Calculated band gaps of crystals that contain zinc

Calculated values of band gaps are reported here for 11 crystals that contain zinc. They were obtained with VASP at the LDA+U level. Structural relaxation had been carried out with r2SCAN before the present calculations. Unlike the other columns, the mean atomic mass is obtained from the formula alone and not from the calculations.

\begin{tabular}{lrr}
\hline
crystal & band gap (eV) & mean atomic mass (u) \\
\hline
Zn3Cd2Te4Se (R3m) & 0.41 & 101.03 \\
Zn2CdSe3 (P6\_3mc) & 0.75 & 80.01 \\
MgZn3Te2Se2 (C2) & 1.46 & 79.20 \\
ZnAu2SiS4 (Pmn2\_1) & 1.36 & 76.96 \\
Mg3ZnTe2Se2 (C2) & 1.90 & 68.93 \\
ZnCdO2 (P4/mmm) & 0.00 & 52.45 \\
Zn2CdWO6 (Imm2) & 1.36 & 52.30 \\
SrZnO2 (Cmcm) & 2.46 & 46.25 \\
ZnCu2SiS4 (Pmn2\_1) & 1.70 & 43.60 \\
CaZnO2 (R-3m) & 2.61 & 34.36 \\
Li2ZnSiS4 (Pmn2\_1) & 2.76 & 29.45 \\
\hline
\end{tabular}

- The mean atomic mass and the band gap are inversely correlated in this set: a higher mean atomic mass is mostly accompanied by a smaller band gap.
- MgZn3Te2Se2 and ZnCdO2 provide a counterexample. The mean atomic mass of MgZn3Te2Se2 is higher (79.20 u against 52.45 u), but the band gap of MgZn3Te2Se2 is larger (1.46 eV against 0.00 eV).
- Averaged over the 4 crystals that contain cadmium, the band gap is 0.63 eV. For the other crystals the average is 2.04 eV.